The table below lists the calculated effective hole mass and band gap of 13 crystals of space group P2/m, obtained with PBE in SIESTA. All geometries come from an earlier relaxation with PBEsol. Only the mean atomic mass was obtained without calculation, simply from the formula.

\begin{tabular}{lrrr}
\hline
crystal & hole mass (mₑ) & band gap (eV) & mean atomic mass (u) \\
\hline
Na3Li3I2Cl4 & 0.631 & 3.1 & 40 \\
Si3SnO8 & 1.353 & 2.9 & 28 \\
YAl5N6 & 0.523 & 1.9 & 26 \\
KSc2AgS4 & 0.456 & 1.3 & 46 \\
KSc2AgSe4 & 0.347 & 1.0 & 69 \\
NaScZn4N4 & 0.341 & 1.0 & 39 \\
Sc3AlInN5 & 0.597 & 1.0 & 35 \\
Sc2AlGaN4 & 0.419 & 0.9 & 30 \\
Li4ScNbN4 & 0.482 & 0.9 & 22 \\
YSc2Al3N6 & 0.307 & 0.7 & 29 \\
RbMg4ScAs4 & 0.207 & 0.4 & 53 \\
KSc2AgTe4 & 0.245 & 0.4 & 93 \\
Y4Sc3InN8 & 0.438 & 0.4 & 45 \\
\hline
\end{tabular}

Going down a group for a single element gives the series KSc2AgS4 1.3 eV, KSc2AgSe4 1.0 eV, KSc2AgTe4 0.4 eV, along which the band gap decreases at every step. Next, set effective hole mass against band gap. On the whole, the crystals with a larger effective hole mass are those with a larger band gap. Y4Sc3InN8 runs against this trend. Its effective hole mass is larger than that of NaScZn4N4 (0.438 mₑ against 0.341 mₑ), yet its band gap is smaller (0.4 eV against 1.0 eV). Averaged over the 10 crystals that contain scandium, the band gap comes to 0.8 eV, compared with 2.6 eV for the rest.